The following table gives the gap between filled and empty levels and defect formation energy of 10 point defects in crystals that contain silicon. The values are results of PBEsol calculations carried out in Quantum ESPRESSO 7.5.

<table>
<tr><th>crystal</th><th>crystal structure</th><th>defect</th><th>gap between filled and empty levels (eV)</th><th>defect formation energy (eV)</th></tr>
<tr><td>Si2CO6</td><td>C2</td><td>O vacancy (site 3 of 3), cell of 35 atoms</td><td>5.427</td><td>4.606</td></tr>
<tr><td>ZrHfSiGeO8</td><td>I-4m2</td><td>O vacancy (next to 1 Si), cell of 35 atoms</td><td>2.394</td><td>5.741</td></tr>
<tr><td>Si2Ge3SnN8</td><td>Pm</td><td>Sn-on-Si antisite (site 1 of 2), cell of 28 atoms</td><td>2.049</td><td>4.210</td></tr>
<tr><td>Mg4SiGeO8</td><td>P3m1</td><td>Ge interstitial, cell of 29 atoms</td><td>1.408</td><td>4.411</td></tr>
<tr><td>SiC</td><td>P3m1</td><td>C vacancy (site 1 of 5), cell of 39 atoms</td><td>0.025</td><td>3.490</td></tr>
<tr><td>Cr2MoSi6</td><td>C222</td><td>Mo vacancy, cell of 35 atoms</td><td>0.000</td><td>3.161</td></tr>
<tr><td>SiGe</td><td>P3m1</td><td>Cu interstitial, cell of 33 atoms</td><td>0.000</td><td>1.487</td></tr>
<tr><td>Si</td><td>P6_3/mmc</td><td>Si vacancy, cell of 47 atoms</td><td>0.000</td><td>3.465</td></tr>
<tr><td>Si9Ge2C</td><td>P3m1</td><td>Si-on-Ge antisite (site 2 of 2), cell of 48 atoms</td><td>0.000</td><td>-0.120</td></tr>
<tr><td>SiSn3O8</td><td>Cmmm</td><td>H interstitial, cell of 25 atoms</td><td>0.000</td><td>0.922</td></tr>
</table>

A mean gap between filled and empty levels of 2.307 eV is found for the 4 crystals that contain oxygen, and of 0.346 eV for the rest. Sorting the table by gap between filled and empty levels shows the defect formation energy increasing for the most part. The tendency fails for the O vacancy in Si2CO6 relative to the O vacancy in ZrHfSiGeO8: the gap between filled and empty levels is larger for the O vacancy in Si2CO6 (5.427 eV, as against 2.394 eV), whereas the defect formation energy is lower (4.606 eV, as against 5.741 eV). Defect energies are for neutral defects, with atoms exchanged with the pure elements.